The values of mean nearest-neighbour distance, density and formation energy below were calculated, not measured. They cover 12 crystals that contain bismuth and were obtained with PBEsol in VASP.

\begin{tabular}{lrrrr}
\hline
crystal & structure & mean nearest-neighbour distance (Å) & density (g/cm³) & formation energy (eV/atom) \\
\hline
Rb2AgBiBr6 & P4/mmm & 2.9488 & 4.51 & -1.1575 \\
Li2BiSbO6 & P4/m & 2.0724 & 6.06 & -1.3598 \\
TiFe2BiO6 & C2/m & 1.8461 & 6.42 & -1.4515 \\
Ge2BiSbTe5 & Cm & 2.8553 & 6.71 & -0.0780 \\
Cu3BiTe4 & I-42m & 2.5844 & 6.78 & -0.0221 \\
Ba2ZnBi2 & Ibam & 3.0414 & 6.92 & -0.7787 \\
Ba2VBiO6 & I4/m & 2.1136 & 7.16 & -2.3853 \\
BiSbTe4 & C2/m & 3.0783 & 7.43 & -0.0616 \\
LiBiO3 & R3c & 2.0275 & 7.53 & -1.3095 \\
Ti2Bi2O7 & Fd-3m & 2.0429 & 7.61 & -2.3075 \\
LiPd4Bi2P & P4/mmm & 2.5333 & 7.90 & -0.2509 \\
Bi2Se3 & Pnma & 2.7999 & 7.93 & -0.3600 \\
\hline
\end{tabular}

No clear pattern links the density to the formation energy in this set. The density hardly separates LiBiO3 (7.53 g/cm³) from Ti2Bi2O7 (7.61 g/cm³). The formation energy does, at -1.3095 eV/atom and -2.3075 eV/atom. The density ranges from 4.51 g/cm³ for Rb2AgBiBr6 to 7.93 g/cm³ for Bi2Se3.